Computed minimum direct gaps of selected crystals that contain indium

Table contents: minimum direct gaps of 8 crystals that contain indium, from HSE06 calculations performed with the unnamed code. Structural relaxation was performed with r2SCAN before the property calculations. The mean atomic mass is not a calculated quantity. It follows directly from the chemical formula.

```
crystal,minimum direct gap (eV),mean atomic mass (u)
InTe (I4/mcm),0.4,121
Ga5InSb6 (P3m1),0.4,99
In3As2P (Pmm2),0.7,88
AlIn4As5 (R3m),0.7,86
In3Ru (P4_2/mnm),1.1,111
AlIn2N3 (Immm),2.4,50
In2O3 (Ia-3),2.6,56
In2CdF4 (I4/mmm),3.6,60
```

A higher mean atomic mass is mostly accompanied by a smaller minimum direct gap. Compared with AlIn2N3, In2CdF4 has a higher mean atomic mass (60 u against 50 u), while its minimum direct gap is larger (3.6 eV against 2.4 eV).